Calculated elastic constant C33 and formation energy for crystals of space group P3m1 that contain carbon

Here are 11 crystals of space group P3m1 that contain carbon together with their elastic constant C33 and formation energy. These values are calculated, not measured: the method is MACE-MPA-0, and the program is MACE.

| crystal | C33 (GPa) | formation energy (eV/atom) |
|---|---|---|
| Ge7C | 138.74 | 0.31 |
| Zr2NbSiC4 | 219.01 | -0.02 |
| ZrWC2 | 227.47 | -0.01 |
| PtSiSnC | 286.58 | 0.05 |
| HfTa3C2O2 | 288.59 | -1.03 |
| TiAl2Mo3C2 | 315.51 | -0.36 |
| NbVC | 362.69 | -0.47 |
| TaVC | 454.54 | -0.56 |
| HfV5CN5 | 497.88 | -0.88 |
| Zr3Ta2CrC6 | 507.75 | -0.63 |
| TiTaMoC3 | 555.43 | -0.52 |

The formation energy ranges from -1.03 eV/atom for HfTa3C2O2 up to 0.31 eV/atom for Ge7C. Here the two properties run against each other: where the formation energy is higher, the elastic constant C33 is usually lower. An exception appears with TiTaMoC3 and HfTa3C2O2. Although TiTaMoC3 has the higher formation energy (-0.52 eV/atom against -1.03 eV/atom), its elastic constant C33 of 555.43 GPa is higher than the 288.59 GPa of HfTa3C2O2. A further exception is found with PtSiSnC and Zr2NbSiC4. Of the two, PtSiSnC has the higher formation energy, 0.05 eV/atom compared with -0.02 eV/atom for Zr2NbSiC4, but its elastic constant C33 is higher, at 286.58 GPa against 219.01 GPa. The 4 crystals that contain tantalum have a mean formation energy of -0.69 eV/atom. For the others, the mean is -0.20 eV/atom.